For 14 crystals of space group Pmn2_1, we calculated the formation energy, mean nearest-neighbour distance and density with PBEsol, using VASP 6.6.1. The results are collected in the table. Unlike the other columns, the mean atomic mass comes straight from the formula and not from the calculations.

\begin{tabular}{lrrrr}
\hline
crystal & formation energy (eV/atom) & mean nearest-neighbour distance (Å) & density (g/cm³) & mean atomic mass (u) \\
\hline
BaSrCa2Sn2 & -0.7156 & 3.30 & 4.3 & 90 \\
InPt2As & -0.3947 & 2.57 & 13.6 & 145 \\
ZnAlPd4 & -0.6513 & 2.55 & 10.2 & 86 \\
TiMoSi2 & -0.5939 & 2.50 & 5.8 & 50 \\
Mg2GaAgSe4 & -0.8080 & 2.47 & 4.5 & 68 \\
NiPtSi2 & -0.6504 & 2.34 & 9.6 & 77 \\
CaPbH4 & -0.0907 & 2.28 & 5.6 & 42 \\
ZnAg2SiS4 & -0.5009 & 2.24 & 4.5 & 55 \\
ZrHfO4 & -3.5619 & 2.08 & 7.4 & 56 \\
Ga2PN & -0.2985 & 2.05 & 5.0 & 46 \\
NbWO4 & -2.2906 & 1.98 & 8.3 & 57 \\
ScGaN2 & -1.1536 & 1.98 & 4.7 & 36 \\
LiYTi2O6 & -3.1833 & 1.93 & 4.5 & 29 \\
CsK3P2O6F2 & -2.4561 & 1.90 & 3.0 & 32 \\
\hline
\end{tabular}

If you compare the mean atomic mass and the mean nearest-neighbour distance column, you will see that a higher mean atomic mass mostly goes with a larger mean nearest-neighbour distance. NbWO4 and CaPbH4 go against this tendency. The mean atomic mass is 57 u for NbWO4 and 42 u for CaPbH4, so it is higher for NbWO4, but the mean nearest-neighbour distance of NbWO4 is smaller: 1.98 Å compared with 2.28 Å. The largest mean nearest-neighbour distance in the table belongs to BaSrCa2Sn2 and the smallest mean nearest-neighbour distance to CsK3P2O6F2.